The 7 crystals of space group C2/m that contain oxygen in the table come with their band gap and effective hole mass. These are PBE results from Quantum ESPRESSO 7.5. The mean atomic mass follows directly from each formula.

```
crystal	band gap (eV)	hole mass (mₑ)	mean atomic mass (u)
Ba4TaGaO8	3.171	3.2	66.28
NaCrO2	1.585	2.5	26.75
HfTi2SiO8	1.815	2.5	35.86
Lu6TaNbO14	3.090	2.2	70.35
ZrHfGe2O8	1.416	1.8	45.25
TiSi3O8	1.766	1.5	21.68
Li3SbAs2O6	0.613	1.4	32.37
```

Where the band gap is larger, the effective hole mass is usually larger too. Lu6TaNbO14 breaks the pattern when set beside NaCrO2. Its band gap is larger (3.090 eV against 1.585 eV). Its effective hole mass, however, is smaller (2.2 mₑ against 2.5 mₑ). The band gap ranges from 0.613 eV for Li3SbAs2O6 to 3.171 eV for Ba4TaGaO8.